### Crystals that contain tungsten and their calculated maximum zone-centre phonon frequency without LO shift, bulk modulus, longitudinal speed of sound and density

Let's start with the table. It holds the maximum zone-centre phonon frequency without LO shift, bulk modulus, longitudinal speed of sound and density of 8 crystals that contain tungsten, all computed with PET-OMAD-S in UPET.

\begin{tabular}{lrrrr}
\hline
crystal & max. phonon at Γ, no LO shift (cm⁻¹) & bulk modulus (GPa) & longitudinal speed of sound (km/s) & density (g/cm³) \\
\hline
Nb2W3 (I4/mmm) & 235.44 & 227.60 & 4.750 & 14.96 \\
TaW2Si6 (Fmmm) & 402.15 & 201.09 & 6.464 & 9.66 \\
W5Si9Ge (Imm2) & 435.97 & 211.73 & 6.516 & 10.18 \\
TaW2CN2 (P-6m2) & 685.35 & 360.43 & 6.358 & 15.75 \\
AlWB (Cmcm) & 742.61 & 221.27 & 6.272 & 10.67 \\
WSiC2 (R3m) & 770.31 & 229.52 & 6.310 & 8.52 \\
WSiC2 (P6\_3mc) & 776.05 & 225.05 & 6.207 & 8.51 \\
W2TeO9 (P-3m1) & 1023.24 & 217.01 & 7.739 & 6.32 \\
\hline
\end{tabular}

- As a rough pattern, crystals with a higher maximum zone-centre phonon frequency without LO shift tend to have a lower density, though not every pair follows it.
- Not every pair fits. For TaW2CN2 the maximum zone-centre phonon frequency without LO shift is 685.35 cm⁻¹ and for TaW2Si6 it is 402.15 cm⁻¹, so TaW2CN2 is ahead there. Its density, however, is higher: 15.75 g/cm³ for TaW2CN2, 9.66 g/cm³ for TaW2Si6.
- The density is highest for TaW2CN2 (15.75 g/cm³) and lowest for W2TeO9 (6.32 g/cm³).